**Computed ionisation energy, surface energy relative to the bulk and H2, electron affinity and band gap of films that contain silicon**

Given below: ionisation energy, surface energy relative to the bulk and H2, electron affinity and band gap of 6 films that contain silicon. All values were calculated with PBE, using the unnamed plane-wave code.

```
crystal       crystal structure              film  ionisation energy (eV)  surface energy against bulk and H2 (J/m²)  electron affinity (eV)  band gap (eV)
SiGeSn(010)                  Cm   6.3 Å, H-capped                     4.8                                       0.28                   3.395          1.369
SiGe(11-20)            wurtzite   5.9 Å, H-capped                     5.1                                       0.22                   2.909          2.187
Si3Ge(11-20)               P3m1  11.7 Å, H-capped                     4.6                                       0.18                   3.416          1.154
Si2Sn(11-20)               P3m1   8.3 Å, H-capped                     4.7                                       0.13                   3.449          1.225
Si3Sn(11-20)                R3m   8.1 Å, H-capped                     4.7                                       0.09                   3.518          1.177
SiC(10-10)               P6_3mc  10.7 Å, H-capped                     5.0                                      -0.07                   2.427          2.568
```

Of all entries, Si3Sn(11-20) has the largest electron affinity and SiC(10-10) the smallest: 3.518 eV and 2.427 eV. In most cases, the crystal with the larger electron affinity has the smaller band gap. Si2Sn(11-20) and Si3Ge(11-20) go against this. Si2Sn(11-20) has the larger electron affinity (3.449 eV against 3.416 eV), yet its band gap is larger: 1.225 eV against 1.154 eV. For the 3 crystals that contain tin, the electron affinity averages 3.454 eV. For the remaining crystals it averages 2.917 eV.